**The density, isotopically pure lattice thermal conductivity at 300 K and volume per atom of crystals that contain aluminium from calculation**

Every value in the table below is a calculated one: the unnamed code was used with PBEsol to obtain the density, isotopically pure lattice thermal conductivity at 300 K and volume per atom of 6 crystals that contain aluminium.

| crystal | density (g/cm³) | lattice thermal conductivity at 300 K, single isotopes (W/(m K)) | volume per atom (Å³) |
|---|---|---|---|
| GaAl3N4 (R3m) | 4.007 | 128.8 | 10.708 |
| AlGa3P4 (Amm2) | 3.698 | 51.0 | 20.207 |
| Al3InP4 (Pmm2) | 3.078 | 26.6 | 21.557 |
| Al3InAs4 (Pmm2) | 4.280 | 20.0 | 24.029 |
| Al2CuAgTe4 (I-4) | 5.396 | 4.9 | 28.306 |
| Al3GaIn2Sb6 (P3m1) | 4.987 | 9.9 | 30.822 |

The density is highest for Al2CuAgTe4 (5.396 g/cm³) and lowest for Al3InP4 (3.078 g/cm³). As a rule, though not without exceptions, the crystals whose density is higher have a lower isotopically pure lattice thermal conductivity at 300 K. Not every pair follows this pattern. Compare GaAl3N4 and Al3InP4: GaAl3N4 has the higher density, 4.007 g/cm³ to 3.078 g/cm³, and still its isotopically pure lattice thermal conductivity at 300 K, 128.8 W/(m K), is higher than the 26.6 W/(m K) of Al3InP4.